## Point defects in crystals that contain tin and their distance to the site's neighbours and substitution energy

This table gives calculated distance to the site's neighbours and substitution energy for 10 point defects in crystals that contain tin. All values come from r2SCAN calculations that we run in the unnamed code.

```
crystal	crystal structure	defect	mean distance to neighbours (Å)	substitution energy (eV)
Ge3SnC4	Pm	Li-doped, cell of 32 atoms	2.167	0.84
Cu2ZnSnSe4	I-42m	Pt-doped, cell of 32 atoms	2.443	1.63
ZnSnAs2	I-42d	Au-doped, cell of 32 atoms	2.517	1.26
Ge3Sn	Fmm2	As-doped, cell of 32 atoms	2.547	0.37
Si9Sn	R3m	Sb-doped, cell of 40 atoms	2.561	0.40
Si5Sn3	Amm2	In-doped, cell of 32 atoms	2.634	0.14
Ge7Sn	R3m	Sb-doped, cell of 32 atoms	2.668	0.74
GeSn	P-3m1	Sb-doped, cell of 36 atoms	2.803	0.14
SnTe	rock salt	Cl-doped, cell of 32 atoms	3.209	0.03
In2SnBi2	C2/m	Tl-doped, cell of 30 atoms	3.216	-0.09
```

Tl-doped In2SnBi2 has the largest distance to the site's neighbours in the table (3.216 Å), and Li-doped Ge3SnC4 has the smallest distance to the site's neighbours (2.167 Å). Crystals with a larger distance to the site's neighbours tend to have a lower substitution energy. Sb-doped Ge7Sn does not follow this trend. Its distance to the site's neighbours is larger than that of As-doped Ge3Sn (2.668 Å against 2.547 Å), but its substitution energy is higher (0.74 eV against 0.37 eV). With a distance to the site's neighbours of 2.517 Å for Au-doped ZnSnAs2 and 2.547 Å for As-doped Ge3Sn, the two crystals are almost equal in this respect, yet the substitution energy is 1.26 eV for Au-doped ZnSnAs2 and 0.37 eV for As-doped Ge3Sn.

The defects are neutral, and their energies are for atoms exchanged with the pure elements.